# Calculated effective electron mass, volume per atom and band gap of crystals that contain tungsten

We calculated the effective electron mass, volume per atom and band gap of 9 crystals that contain tungsten. The method was GFN1-xTB, and the program was tblite. The results are in the table.

\begin{tabular}{lrrrr}
\hline
crystal & structure & electron mass (mₑ) & volume per atom (Å³) & band gap (eV) \\
\hline
WMo3Se12 & P4 & 1.319 & 26.51 & 0.3 \\
WMoSe6 & P4cc & 1.240 & 26.30 & 0.4 \\
W3MoSe4S4 & P3m1 & 1.008 & 17.97 & 1.0 \\
W2MoSe2S4 & Cm & 0.946 & 17.70 & 1.5 \\
W3MoS8 & P-6m2 & 0.887 & 17.14 & 0.8 \\
W2Mo2SeS7 & P3m1 & 0.879 & 17.49 & 1.1 \\
W3MoSe2S6 & P3m1 & 0.873 & 17.52 & 0.7 \\
W4Se7S & P3m1 & 0.695 & 18.59 & 1.1 \\
W4SeS7 & Cm & 0.628 & 17.26 & 1.7 \\
\hline
\end{tabular}

A larger band gap generally went with a smaller effective electron mass. This was a tendency, not a strict rule. The tendency failed for W2MoSe2S4 and W3MoSe2S6. W2MoSe2S4 had a larger band gap (1.5 eV against 0.7 eV). But its effective electron mass of 0.946 mₑ was larger than the 0.873 mₑ of W3MoSe2S6. W4SeS7 had the largest band gap in the table, 1.7 eV. WMo3Se12 had the smallest, 0.3 eV.